## Young's modulus, band gap and transverse speed of sound of crystals of space group Im-3

Listed here are 6 crystals of space group Im-3 together with their Young's modulus, band gap and transverse speed of sound, each obtained from a PBEsol calculation in the unnamed plane-wave code.

<table>
<tr><th>crystal</th><th>Young's modulus (GPa)</th><th>band gap (eV)</th><th>transverse speed of sound (km/s)</th></tr>
<tr><td>IrBi3</td><td>110.8</td><td>0.000</td><td>1.89</td></tr>
<tr><td>PdSb3</td><td>74.5</td><td>0.000</td><td>1.92</td></tr>
<tr><td>RhSb3</td><td>142.6</td><td>0.000</td><td>2.68</td></tr>
<tr><td>IrAs3</td><td>223.8</td><td>0.164</td><td>3.15</td></tr>
<tr><td>IrSb3</td><td>161.0</td><td>0.171</td><td>2.63</td></tr>
<tr><td>CoSb3</td><td>156.1</td><td>0.273</td><td>2.86</td></tr>
</table>

As a rule, though with some exceptions, the crystals with the higher Young's moduli also have the larger band gaps. Not every pair follows the pattern. For IrAs3 and CoSb3, the Young's moduli are 223.8 GPa and 156.1 GPa, so IrAs3 has the higher Young's modulus, yet the band gaps are 0.164 eV and 0.273 eV, and the band gap of IrAs3 is the smaller one. Band gaps calculated with PBEsol are usually smaller than measured ones.